# Refractive index and minimum direct gap of crystals of three elements

Below are the calculated refractive index and minimum direct gap of 10 crystals of three elements. The calculations used LDA as implemented in VASP 6.6.1. All crystals were first relaxed with r2SCAN, and the calculations were then performed on the relaxed structures.

| crystal | long-wavelength refractive index | minimum direct gap (eV) |
|---|---|---|
| ThSiO4 (I4_1/amd) | 1.94 | 4.971 |
| CaGeO3 (R-3) | 1.95 | 4.348 |
| CaSnO3 (R-3) | 1.95 | 3.399 |
| LiLaO2 (P6_3/mmc) | 1.89 | 3.277 |
| YCuO2 (R-3m) | 2.22 | 2.701 |
| ZnGeO3 (R-3) | 2.08 | 2.655 |
| MgBeC4 (Cmmm) | 2.25 | 2.623 |
| YAuO2 (R-3m) | 2.37 | 2.558 |
| BaPb3O4 (I4mm) | 2.43 | 2.163 |
| ZnSnO3 (R-3) | 2.17 | 1.582 |

In refractive index, the table spans from LiLaO2, at 1.89, up to BaPb3O4, at 2.43. As a rule, though not without exceptions, the refractive index is lower for crystals whose minimum direct gap is larger. The comparison of CaGeO3 with LiLaO2 runs against the tendency: the minimum direct gap of CaGeO3 is larger (4.348 eV against 3.277 eV), whereas its refractive index is higher (1.95 against 1.89). Here, too, the tendency does not hold. For MgBeC4, the minimum direct gap is larger than for ZnSnO3 (2.623 eV and 1.582 eV), whereas the refractive index is higher (2.25 and 2.17).